Formation energy, lattice parameter a and band gap across crystals with the wurtzite structure

The table below lists 11 crystals with the wurtzite structure with their formation energy, lattice parameter a and band gap, all calculated with LDA in SIESTA.

\begin{tabular}{lrrr}
\hline
crystal & formation energy (eV/atom) & a (Å) & band gap (eV) \\
\hline
WC & 0.45 & 3.079 & 0.000 \\
HgSe & -0.19 & 4.346 & 0.000 \\
InS & -0.41 & 3.882 & 0.000 \\
WN & -0.64 & 2.873 & 0.000 \\
InAs & -0.22 & 4.274 & 0.000 \\
InSb & -0.08 & 4.569 & 0.000 \\
CdSe & -0.54 & 4.267 & 0.624 \\
SnO & -1.09 & 4.090 & 0.961 \\
AlP & -0.60 & 3.845 & 1.805 \\
BeSe & -0.76 & 3.588 & 3.728 \\
BN & -1.83 & 2.533 & 5.072 \\
\hline
\end{tabular}

The formation energy ranges from -1.83 eV/atom for BN up to 0.45 eV/atom for WC. There is a general tendency for the formation energy to be lower in crystals whose band gap is larger. An exception appears with CdSe and WN. The formation energy of CdSe is higher (-0.54 eV/atom, against -0.64 eV/atom for WN), even though CdSe has the larger band gap (0.624 eV, against 0.000 eV). With LDA, calculated band gaps usually fall short of measured ones.